The entries in the table are the mean nearest-neighbour distance, band gap and ionisation energy of 8 films with (10-10) faces, computed with PBEsol in Quantum ESPRESSO.

```
crystal         crystal structure                     film  mean nearest-neighbour distance (Å)  band gap (eV)  ionisation energy (eV)
HgTe(10-10)              wurtzite                   12.0 Å                                2.781          0.349                   4.857
GaSb(10-10)              wurtzite                   14.9 Å                                2.622          0.383                   4.436
AlIn3N4(10-10)                  –  12 Å, Al at the surface                                2.016          0.472                   5.254
CdPbS2(10-10)                R-3m                    6.9 Å                                2.577          1.167                   5.500
ScGaO3(10-10)            P6_3/mmc                    5.7 Å                                1.939          1.412                   5.792
ScAuO2(10-10)            P6_3/mmc                    5.6 Å                                2.009          2.378                   5.378
MgO(10-10)               wurtzite                    8.6 Å                                1.921          2.881                   5.496
K2GeF6(10-10)               P-3m1                    9.7 Å                                2.017          6.018                   7.387
```

Of the crystals listed, K2GeF6(10-10) has the highest ionisation energy, 7.387 eV, and GaSb(10-10) the lowest, 4.436 eV. The band gap and the ionisation energy go roughly hand in hand: a larger band gap usually comes with a higher ionisation energy. ScAuO2(10-10) and CdPbS2(10-10) show that the rule can fail. The band gap is larger for ScAuO2(10-10) (2.378 eV) than for CdPbS2(10-10) (1.167 eV), whereas the ionisation energy is lower for ScAuO2(10-10) (5.378 eV) than for CdPbS2(10-10) (5.500 eV).